Computed band gap, density, formation energy and maximum zone-centre phonon frequency without LO shift in crystals that contain molybdenum

All band gap, density, formation energy and maximum zone-centre phonon frequency without LO shift values in the following table come from rVV10 calculations in the unnamed plane-wave code. The table covers 9 crystals that contain molybdenum.

| crystal | structure | band gap (eV) | density (g/cm³) | formation energy (eV/atom) | max. phonon at Γ, no LO shift (cm⁻¹) |
|---|---|---|---|---|---|
| WMoTe4 | Cm | 0.78 | 8.181 | −0.074 | 261.74 |
| WMo3Te8 | Pmm2 | 0.72 | 7.763 | −0.128 | 271.51 |
| MoTe2 | P-6m2 | 0.73 | 7.108 | −0.167 | 273.26 |
| Mo3SnTe8 | Pmm2 | 0.00 | 6.986 | −0.029 | 259.78 |
| TiMo3Te8 | P-6m2 | 0.00 | 6.951 | −0.260 | 269.84 |
| W2MoS6 | P3m1 | 0.78 | 6.528 | −0.923 | 444.68 |
| WMoO6 | Pm | 1.47 | 6.063 | −2.176 | 1001.34 |
| WMoO6 | Pmc2_1 | 1.46 | 6.060 | −2.176 | 1011.99 |
| MoSnS4 | P2/m | 0.00 | 4.408 | −0.538 | 328.18 |

- I see a tendency for maximum zone-centre phonon frequency without LO shift and band gap to go up together, with some exceptions.
- Compare MoSnS4 with WMoTe4: with maximum zone-centre phonon frequency without LO shift values of 328.18 cm⁻¹ and 261.74 cm⁻¹, the maximum zone-centre phonon frequency without LO shift of MoSnS4 is higher. Its band gap, however, is smaller, at 0.00 eV against 0.78 eV.
- I split the table into the 5 crystals that contain tungsten and the remaining ones. Their mean band gaps are 1.04 eV and 0.18 eV.